## Table of crystals of space group P3m1 that contain sulfur with band gaps

For 9 crystals of space group P3m1 that contain sulfur I ran rSCAN calculations in VASP 6.6.1. The table gives the resulting band gaps. The geometries come from an earlier r2SCAN relaxation. The mean atomic mass follows from the formula alone.

```json
[
  {"crystal": "Zn2BeS3", "mean atomic mass (u)": 39, "band gap (eV)": 3.382},
  {"crystal": "Mg3Se2S", "mean atomic mass (u)": 44, "band gap (eV)": 3.314},
  {"crystal": "Mg2ZnCdS4", "mean atomic mass (u)": 44, "band gap (eV)": 2.497},
  {"crystal": "Ba3AsPS8", "mean atomic mass (u)": 60, "band gap (eV)": 1.697},
  {"crystal": "Mg5Hg3SeS7", "mean atomic mass (u)": 64, "band gap (eV)": 0.946},
  {"crystal": "Zn3Te2S", "mean atomic mass (u)": 81, "band gap (eV)": 0.818},
  {"crystal": "MgCd2Hg3S6", "mean atomic mass (u)": 87, "band gap (eV)": 0.586},
  {"crystal": "Hg6Te3Se2S", "mean atomic mass (u)": 148, "band gap (eV)": 0.000},
  {"crystal": "Hg3Te2S", "mean atomic mass (u)": 148, "band gap (eV)": 0.000}
]
```

4 crystals contain mercury. Their band gap averages 0.383 eV, against 2.342 eV for the remaining ones. Crystals with a larger band gap mostly have a lower mean atomic mass.